### Mean nearest-neighbour distance and density of crystals that contain vanadium

MACE-MPA-0 calculations in MACE 0.3.16 gave the mean nearest-neighbour distance and density listed here for 12 crystals that contain vanadium. Mean atomic mass is fixed by the formula and is not a result of the calculations.

```
crystal,mean atomic mass (u),mean nearest-neighbour distance (Å),density (g/cm³)
TiVO4 (I-4m2),27,1.9461,3.88
V2AlB2 (Cmmm),30,2.0567,4.89
VCrO3 (R32),30,2.0177,4.78
Sr2VO4 (I4/mmm),41,2.1236,5.01
TiVCo2Si2 (P2_1/m),45,2.3657,5.98
Li2TaVGa2S8 (C2/m),46,2.4047,3.95
TaNb2V3C6 (P-6),49,2.0369,7.18
TaV2CN2 (Amm2),54,2.1254,9.23
Ta2VAl9 (Fmmm),55,2.6300,6.05
VWMoSi6 (Fmm2),55,2.5777,6.92
HfV3Se8 (P1),80,2.5541,6.47
Hf2VCo (P4/mmm),117,2.7745,11.55
```

In most cases, a crystal with a higher mean atomic mass also has a higher density. One exception is HfV3Se8 compared with TaV2CN2: a higher mean atomic mass (80 u against 54 u), but a lower density (6.47 g/cm³ against 9.23 g/cm³). Although the atoms of HfV3Se8 are heavier, its volume per atom of 20.6 Å³ against 9.7 Å³ for TaV2CN2 more than makes up for it, so HfV3Se8 is the less dense of the two. With 54 u and 55 u, TaV2CN2 and Ta2VAl9 are close in mean atomic mass, while their density is clearly apart (9.23 g/cm³ and 6.05 g/cm³). The 3 crystals that contain oxygen have a mean density of 4.56 g/cm³, the others one of 6.91 g/cm³. At 11.55 g/cm³, the density of Hf2VCo is the highest in the table. At 3.88 g/cm³, that of TiVO4 is the lowest.